### Crystals of three elements: maximum atomic spin moment and formation energy

Calculated maximum atomic spin moment and formation energy of 10 crystals of three elements (PBE, Quantum ESPRESSO 7.5). The mean atomic mass is not calculated but follows from the formula.

| crystal | max. spin moment of an atom (μB) | mean atomic mass (u) | formation energy (eV/atom) |
|---|---|---|---|
| ScFeO3 (R3c) | 3.656 | 29.76 | -2.31 |
| MnCoB2 (I-4m2) | 1.613 | 33.87 | -0.42 |
| TiNbO4 (Pca2_1) | 0.300 | 34.13 | -2.77 |
| LiFe6P4 (P-6m2) | 1.494 | 42.36 | -0.53 |
| Al2CoNi (Imm2) | 0.443 | 42.90 | -0.58 |
| MnRh2O4 (spinel) | 3.831 | 46.39 | -0.92 |
| Fe5Co3Ni2 (Cmmm) | 2.790 | 57.34 | -0.01 |
| MnCuAs (P4/nmm) | 3.320 | 64.47 | -0.07 |
| Mn2Ni3Au3 (P-4m2) | 3.856 | 109.61 | -0.07 |
| MnPtTe2 (P-3m1) | 3.665 | 126.30 | -0.13 |

Mean atomic mass and formation energy tend to rise together. The trend does not hold for MnRh2O4 and MnCoB2. MnRh2O4 has the higher mean atomic mass, 46.39 u against 33.87 u, but its formation energy is lower, -0.92 eV/atom against -0.42 eV/atom. The tendency fails for MnPtTe2 and Fe5Co3Ni2 too: although the mean atomic mass of MnPtTe2 (126.30 u) is higher than that of Fe5Co3Ni2 (57.34 u), its formation energy (-0.13 eV/atom) is lower than that of Fe5Co3Ni2 (-0.01 eV/atom). Of all entries, Fe5Co3Ni2 has the highest formation energy and TiNbO4 the lowest formation energy, at -0.01 eV/atom and -2.77 eV/atom. The mean formation energy is -2.00 eV/atom among the 3 crystals that contain oxygen and -0.26 eV/atom among the others. The mean atomic mass hardly separates MnCoB2 (33.87 u) from TiNbO4 (34.13 u), while the formation energy does, at -0.42 eV/atom and -2.77 eV/atom.